Computed change in volume per atom, gap between filled and empty levels and substitution energy of arsenic-doped crystals that contain phosphorus

This memo covers 12 arsenic-doped crystals that contain phosphorus. For each, change in volume per atom, gap between filled and empty levels and substitution energy were calculated with PBEsol, using VASP.

```
crystal,crystal structure,defect,change in volume (%),gap between filled and empty levels (eV),substitution energy (eV)
GaAlP2,P-4m2,"As-doped, cell of 32 atoms",0.73,1.405,0.271
Au2P3,C2/m,"As-doped, cell of 30 atoms",0.91,0.000,0.162
ZnSnP2,I-42d,"As-doped, cell of 32 atoms",2.09,0.000,2.710
In2PO5,P-1,"As-doped, cell of 32 atoms",6.12,0.087,6.264
PtP2,Pa-3,"As-doped, cell of 48 atoms",0.48,1.117,0.508
ZnGaPS,R3m,"As-doped, cell of 28 atoms",0.83,0.000,2.285
ZnGeP2,I-42d,"As-doped, cell of 32 atoms",0.78,1.059,0.215
SrZn2P2,P-3m1,"As-doped, cell of 30 atoms",0.81,0.683,0.152
LiMgP,half-Heusler,"As-doped, cell of 48 atoms",0.58,1.352,0.111
NiSi3P4,I-42m,"As-doped, cell of 32 atoms",0.82,0.000,1.539
Al2GaP3,Imm2,"As-doped, cell of 30 atoms",0.77,1.433,0.265
AlP,zinc blende,"As-doped, cell of 32 atoms",0.69,1.369,0.316
```

Sorting by change in volume per atom roughly reverses the order by gap between filled and empty levels. A larger change in volume per atom mostly means a smaller gap between filled and empty levels. Compare As-doped Al2GaP3 and As-doped PtP2. Change in volume per atom: 0.77 % and 0.48 %. Gap between filled and empty levels: 1.433 eV and 1.117 eV. So As-doped Al2GaP3 has the larger change in volume per atom but the larger gap between filled and empty levels. Compare also As-doped In2PO5 with As-doped ZnGaPS. The change in volume per atom is larger for As-doped In2PO5 (6.12 %) than for As-doped ZnGaPS (0.83 %). The gap between filled and empty levels does not follow. It is larger for As-doped In2PO5 (0.087 eV) than for As-doped ZnGaPS (0.000 eV). With 0.81 % and 0.82 %, As-doped SrZn2P2 and As-doped NiSi3P4 match in change in volume per atom. In gap between filled and empty levels they differ, at 0.683 eV and 0.000 eV. Mean gap between filled and empty levels: 1.402 eV for the 3 crystals that contain aluminium, 0.478 eV for the rest.

Defects are taken as neutral, and atoms are exchanged with the pure elements in the energies given.